## Calculated density and minimum optical phonon frequency of crystals of space group P6/mmm

The table lists 13 crystals of space group P6/mmm with their density and minimum optical phonon frequency. All values were calculated with MACE-MPA-0 in MACE 0.3.16.

| crystal | density (g/cm³) | min. optical phonon at Γ (cm⁻¹) |
|---|---|---|
| CaZrRh6Si4 | 7.4 | -127 |
| Cs2Zn3SN2 | 3.6 | -142 |
| CeYNi6B4 | 7.5 | -49 |
| LaMg2Al3 | 3.4 | 83 |
| Cs2Zn3TeN2 | 4.3 | -70 |
| AlB2 | 3.2 | 245 |
| GaIr3Ge2 | 12.8 | -84 |
| CaZn10Cd | 6.4 | -35 |
| ThCd2 | 9.8 | 63 |
| TlBi2 | 10.7 | 30 |
| MgCo6Si6 | 5.8 | -52 |
| YB2 | 5.1 | 324 |
| YGa5 | 6.0 | -59 |

At the top of the range in minimum optical phonon frequency is YB2, with 324 cm⁻¹. At the bottom is Cs2Zn3SN2, with -142 cm⁻¹. No clear link between the density and the minimum optical phonon frequency appears in these results. Of the crystals in the table, 3 contain boron. They average 173 cm⁻¹ in minimum optical phonon frequency. The remaining crystals average -39 cm⁻¹. Some phonon frequencies in the table may be negative. These are imaginary frequencies, and they mean the structure is not stable in this form.